# Computed values of bulk modulus, Poisson's ratio, volume per atom and elastic constant C11 for crystals that contain hafnium

This table holds calculated bulk modulus, Poisson's ratio, volume per atom and elastic constant C11 for 13 crystals that contain hafnium. I ran the calculations in UPET at the PET-OMat-S level.

```
crystal                bulk modulus (GPa)  Poisson's ratio  volume per atom (Å³)  C11 (GPa)
GdHf2Ge2 (I4/mmm)                   88.85            0.324                 21.79     104.25
LiHf2 (I4/mmm)                      42.14            0.222                 20.71     132.88
KLiHfN2 (P-4m2)                     58.76            0.319                 17.53     139.53
Ba2Zr2Hf3O12 (R-3)                 122.28            0.283                 14.44     261.43
HfTiN2 (R3m)                       189.35            0.315                 13.48     308.57
ZrHf4TiSi2O16 (P-4m2)              195.94            0.419                 11.97     346.88
K2HfMoO6 (P4/mmm)                  146.40            0.224                 13.39     351.32
HfTaAlN3 (P3m1)                    259.37            0.295                 10.39     385.88
Hf4CN2 (I4/mmm)                    209.02            0.256                 13.61     411.12
ZrHfCrN3 (I4mm)                    231.80            0.266                 11.12     421.54
Hf2VN3 (I4/mmm)                    246.38            0.276                 10.97     447.92
HfTiNbN3 (I4mm)                    259.50            0.301                 10.92     460.27
HfTiNb2C4 (R3m)                    258.65            0.232                 11.39     477.09
```

No crystal here has a bulk modulus above that of HfTiNbN3 (259.50 GPa) or below that of LiHf2 (42.14 GPa). The bulk modulus and the volume per atom tend to move in opposite directions, with some exceptions. I note Hf4CN2 and K2HfMoO6 as one departure from the rule. The bulk modulus of Hf4CN2 (209.02 GPa) is higher than that of K2HfMoO6 (146.40 GPa), and still its volume per atom, 13.61 Å³, is larger than 13.39 Å³. Averaged over the 4 crystals that contain titanium, the bulk modulus is 225.86 GPa. For the rest it is 156.11 GPa.